Summary of ionisation energy, band gap, electron affinity and surface energy across films with (11-20) faces

This table holds ionisation energy, band gap, electron affinity and surface energy of 9 films with (11-20) faces, each computed with PBE using VASP 6.6.1.

```
crystal             crystal structure    film  ionisation energy (eV)  band gap (eV)  electron affinity (eV)  surface energy (J/m²)
MgZnO2(11-20)                   P-6m2   8.8 Å                     4.9            1.3                   3.625                   1.05
Al2In3As2P3(11-20)                R3m   8.3 Å                     5.3            1.3                   3.934                   0.55
AlP(11-20)                   wurtzite  15.5 Å                     5.7            1.9                   3.787                   0.81
GdAgS2(11-20)                     R3m   6.6 Å                     4.6            0.7                   3.816                   0.43
ZnCdHgS3(11-20)                  P3m1   4.1 Å                     5.9            1.9                   4.014                   0.19
AlGa2In2As5(11-20)                R3m   6.3 Å                     5.1            0.4                   4.608                   0.53
SiPbC2(11-20)                     R3m   3.4 Å                     4.8            0.6                   4.215                   0.95
Sn5Se3S2(11-20)                  R-3m   8.4 Å                     4.6            0.9                   3.719                   0.15
Hg2TeSe(11-20)                    R3m   4.6 Å                     5.2            1.2                   4.065                   0.07
```

As a rule, though not without exceptions, a crystal with a larger band gap also has a higher ionisation energy. Sn5Se3S2(11-20) and AlGa2In2As5(11-20) run against this: Sn5Se3S2(11-20) has the larger band gap (0.9 eV against 0.4 eV), yet its ionisation energy is lower, 4.6 eV against 5.1 eV.